This page collects calculated formation energy and mean nearest-neighbour distance for 8 crystals of space group P-62m. The calculations used r2SCAN+SOC as implemented in the unnamed plane-wave code.

```
crystal  formation energy (eV/atom)  mean nearest-neighbour distance (Å)
PdPtSi                       -0.713                                2.436
Pt5Mo                        -0.161                                2.757
BaLiP                        -1.033                                3.035
AlAu5                        -0.147                                2.829
AlAg5                        -0.030                                2.839
Rh5Mo                        -0.168                                2.676
TaP                          -0.411                                2.427
AlCu5                        -0.136                                2.554
```

Across the table the formation energy ranges from -1.033 eV/atom for BaLiP to -0.030 eV/atom for AlAg5. The formation energy and the mean nearest-neighbour distance show no clear relation in this table.